## Point defects in crystals that contain fluorine: maximum atomic spin moment and gap between filled and empty levels

This section reports calculated values of the maximum atomic spin moment and gap between filled and empty levels for 7 point defects in crystals that contain fluorine. All calculations were carried out in the unnamed code at the r2SCAN+rVV10 level. The underlying structures are those obtained from an earlier relaxation with r2SCAN.

| crystal | crystal structure | defect | max. spin moment of an atom (μB) | gap between filled and empty levels (eV) |
|---|---|---|---|---|
| LiF | rock salt | F vacancy, cell of 31 atoms | 0.017 | 1.87 |
| ThNa2F6 | P-62m | Na vacancy, cell of 26 atoms | 0.099 | 0.00 |
| ZnF2 | Pbcn | Zn vacancy, cell of 23 atoms | 0.144 | 0.00 |
| LaLuF6 | P2/m | Hf-doped, cell of 32 atoms | 0.353 | 0.47 |
| Cs2PtCl3F3 | Fmm2 | Cl vacancy (site 2 of 2), cell of 35 atoms | 0.406 | 1.73 |
| Cr2F5 | C2/c | Cr vacancy (6-fold site), cell of 27 atoms | 2.506 | 0.00 |
| MnF2 | P4_2/mnm | Bi-doped, cell of 24 atoms | 4.248 | 0.90 |

Knowledge of the gap between filled and empty levels of a crystal in this table gives little indication of its maximum atomic spin moment.